Comparing mean nearest-neighbour distance, energy above the bulk and band gap across sheets that contain boron

For this part of the report we calculated the mean nearest-neighbour distance, energy above the bulk and band gap of 6 sheets that contain boron using PBE+D3(BJ) in VASP, and the results are collected in the table.

```
crystal,form,mean nearest-neighbour distance (Å),energy above the bulk (J/m²),band gap (eV)
NiBBiN,single layer,1.8825,0.88,0.0
VGeBC,single layer,1.9568,0.66,0.0
Y2BBr2N,2 layers,2.1912,0.25,0.0
BNO2,single layer,1.4412,0.22,0.3
GaB3AsN3,single layer,1.5678,0.42,0.4
Hg3B2O6,2 layers,1.5601,0.47,3.0
```

In general, the mean nearest-neighbour distance goes down as the band gap goes up, although not in every case. GaB3AsN3 and BNO2 depart from this pattern. The band gap is larger for GaB3AsN3 (0.4 eV) than for BNO2 (0.3 eV), yet the mean nearest-neighbour distance of GaB3AsN3, at 1.5678 Å, is larger than the 1.4412 Å found for BNO2.